### Results for crystals that contain rubidium: birefringence, band gap and electronic permittivity

Calculated values of birefringence, band gap and electronic permittivity are given below for 10 crystals that contain rubidium. All were obtained with PBE in VASP.

```
crystal                    birefringence, extraordinary less ordinary index  band gap (eV)  electronic relative permittivity
RbBF4 (P4/mbm)                                                      -0.0585           6.00                              2.32
Rb2TiF6 (P-3m1)                                                     -0.0233           4.84                              2.27
RbNaH2 (P4/mmm)                                                     -0.0160           2.08                              3.06
Rb3NbO8 (I-42m)                                                     -0.0134           2.83                              2.69
RbF (CsCl type)                                                      0.0000           5.89                              2.27
RbZnF3 (cubic perovskite)                                            0.0000           3.63                              2.48
CsRbTeBr6 (F-43m)                                                    0.0000           2.11                              3.68
RbF (zinc blende)                                                    0.0000           4.67                              1.80
Rb2SnCl6 (Fm-3m)                                                     0.0000           2.54                              2.73
RbKHgO2 (I4mm)                                                       0.2311           2.04                              3.03
```

On the whole, the band gap is smaller where the electronic permittivity is higher, although the tendency is not strict. The tendency does not hold for RbBF4 compared with RbF (zinc blende). With electronic permittivity values of 2.32 and 1.80, their band gaps are 6.00 eV and 4.67 eV, so the band gap of RbBF4 is larger. The tendency is also broken by CsRbTeBr6 and RbKHgO2: the electronic permittivity is higher for CsRbTeBr6 (3.68) than for RbKHgO2 (3.03), yet the band gap of CsRbTeBr6, 2.11 eV, is larger than the 2.04 eV found for RbKHgO2. Values of the band gap range from 2.04 eV for RbKHgO2 to 6.00 eV for RbBF4. Averaged over the 5 crystals that contain fluorine, the band gap is 5.01 eV. For the remaining crystals the average is 2.32 eV. With PBE, band gaps are usually found to be smaller than measured values.